# Density of states near the Fermi level and surface energy of films that contain silicon

The table below lists the density of states near the Fermi level and surface energy of 14 films that contain silicon. All values were calculated with PBEsol in VASP 6.6.1.

```
crystal,crystal structure,film,DOS within 0.2 eV of the Fermi level (states/eV per atom),surface energy (J/m²)
CoWSi(100),Pnma,6.0 Å,0.71,3.4
ZrHfCo4Si4(010),C2/m,3.7 Å,0.91,2.6
TaSi2(0001),P6_222,10.9 Å,0.71,2.6
ZrCo6Si6(10-11),P6/mmm,11.0 Å,0.65,2.3
MoSiGe(100),Pnma,6.2 Å,0.58,2.2
W3Si4Ge2(010),C2/m,4.6 Å,0.52,2.1
YNi2Si2(100),I4/mmm,3.9 Å,0.71,2.0
TiTaSi4(110),C2/m,10.2 Å,0.50,1.9
HfTiSi4(001),C2/m,12.8 Å,0.33,1.7
NiPdSiGe(100),Pmn2_1,6.9 Å,0.41,1.6
WSiGe(001),C2/m,18.1 Å,0.36,1.6
Si2GeSnC2(010),Cm,5.2 Å,0.40,1.5
CoAgSi4(11-20),R-3m,5.7 Å,0.45,1.2
Ti2SiGe(100),C2/m,4.3 Å,0.54,1.1
```

The highest density of states near the Fermi level is found for ZrHfCo4Si4(010) and the lowest for HfTiSi4(001), with values of 0.91 states/eV per atom and 0.33 states/eV per atom. There is a general tendency for the surface energy and the density of states near the Fermi level to rise together, so a higher surface energy usually comes with a higher density of states near the Fermi level. An exception is HfTiSi4(001): its surface energy is higher than that of Ti2SiGe(100) (1.7 J/m² against 1.1 J/m²), yet its density of states near the Fermi level is lower (0.33 states/eV per atom against 0.54 states/eV per atom). The same kind of deviation appears for WSiGe(001) and CoAgSi4(11-20). The surface energy of WSiGe(001) is higher (1.6 J/m² against 1.2 J/m²), while its density of states near the Fermi level, 0.36 states/eV per atom, is lower than the value of 0.45 states/eV per atom for CoAgSi4(11-20). If the table is split, the 4 crystals that contain cobalt give a mean density of states near the Fermi level of 0.68 states/eV per atom, and the remaining crystals give 0.51 states/eV per atom.